Runs with rev-vdW-DF2 in Quantum ESPRESSO give the lattice parameter b, volume per atom and density of 8 crystals of space group Ibam shown below.

```
crystal    b (Å)  volume per atom (Å³)  density (g/cm³)
GeS2      8.9623                25.843             2.93
BeCl2     9.7199                21.852             2.02
GeTe     13.5135                35.789             4.65
SiS2      9.4910                24.290             2.10
GeSe     11.5628                24.344             5.17
SnS2      8.8290                29.214             3.46
BeBr2    10.3903                26.424             3.54
BeI2     11.3247                34.081             4.27
```

Crystals with a higher density tend to have a larger lattice parameter b as well. Not every pair follows the rule. The density of SnS2 is higher than that of BeCl2, 3.46 g/cm³ against 2.02 g/cm³, yet its lattice parameter b, 8.8290 Å, is smaller than that of BeCl2, 9.7199 Å. Splitting the table gives a mean lattice parameter b of 9.0941 Å for the 3 crystals that contain sulfur and 11.3022 Å for the rest.